**Calculated Poisson's ratio, elastic constant C11 and transverse speed of sound of crystals that contain oxygen**

Listed below are the calculated Poisson's ratio, elastic constant C11 and transverse speed of sound of 14 crystals that contain oxygen. The calculations were done with PET-OMat-S in UPET 0.3.1.

```
crystal            structure  Poisson's ratio  C11 (GPa)  transverse speed of sound (km/s)
TiO2                P4_2/mnm           0.2782     260.44                               5.1
K2RuMoO6              P4/mmm           0.2389     313.85                               4.5
La3Al2FeO9            P4/mmm           0.2052     285.82                               4.2
MgMnC2O6                 R-3           0.2726     211.90                               4.0
Sr2MnCrO6             P4/mmm           0.2537     223.39                               3.9
CaAs2O6                P-31m           0.2776     282.55                               3.7
SnO2                    Pa-3           0.2785     311.10                               3.7
ZrMnO3                   R3c           0.3207     260.85                               3.6
Ca2CoWO6               Fm-3m           0.3105     246.72                               3.4
KBiO3       cubic perovskite           0.1878     226.31                               3.3
TlBiO3      cubic perovskite           0.2760     191.51                               2.3
GeO2                     R32           0.3450      49.94                               2.2
AlCd2AgO4              I-42m           0.3928     127.39                               2.0
BeHg3O4                I-42m           0.4168     122.62                               1.4
```

In most cases, a higher transverse speed of sound goes together with a higher elastic constant C11. The trend does not hold for TiO2 and SnO2. Although TiO2 has the higher transverse speed of sound of the two (5.1 km/s against 3.7 km/s), its elastic constant C11 is lower than that of SnO2 (260.44 GPa against 311.10 GPa).